The following table gives the effective hole mass and band gap for 11 crystals that contain zirconium. These values come from r2SCAN calculations carried out in VASP.

<table>
<tr><th>crystal</th><th>hole mass (mₑ)</th><th>band gap (eV)</th></tr>
<tr><td>ZrHfGe2O8 (Cm)</td><td>2.41</td><td>4.251</td></tr>
<tr><td>ZrSiO4 (P2_12_12)</td><td>1.57</td><td>3.602</td></tr>
<tr><td>Mg2ZrHfTi2O10 (Cm)</td><td>3.07</td><td>3.482</td></tr>
<tr><td>ZrHf2GeO8 (P2/m)</td><td>1.90</td><td>3.219</td></tr>
<tr><td>ZrHfTiPb3O9 (P3m1)</td><td>0.72</td><td>3.170</td></tr>
<tr><td>ZrSi2SnSO7 (Cm)</td><td>1.37</td><td>2.329</td></tr>
<tr><td>ZrTiSn2O6 (R3m)</td><td>0.76</td><td>2.318</td></tr>
<tr><td>Ba3ZrSn2O9 (P4/mmm)</td><td>1.82</td><td>2.226</td></tr>
<tr><td>Zr3Ge3N8 (P-6)</td><td>1.36</td><td>1.922</td></tr>
<tr><td>BaZrN2 (P4/nmm)</td><td>0.54</td><td>1.453</td></tr>
<tr><td>Zr3TiPd4Sn4 (P-43m)</td><td>0.62</td><td>0.570</td></tr>
</table>

Where the band gap is larger, the effective hole mass is usually larger too. The trend does not hold for ZrHfTiPb3O9 and Ba3ZrSn2O9. Although the band gap of ZrHfTiPb3O9 is larger (3.170 eV compared with 2.226 eV), its effective hole mass is smaller, at 0.72 mₑ against 1.82 mₑ. Averaged over the 4 crystals that contain hafnium, the effective hole mass is 2.02 mₑ, against 1.15 mₑ for the other crystals.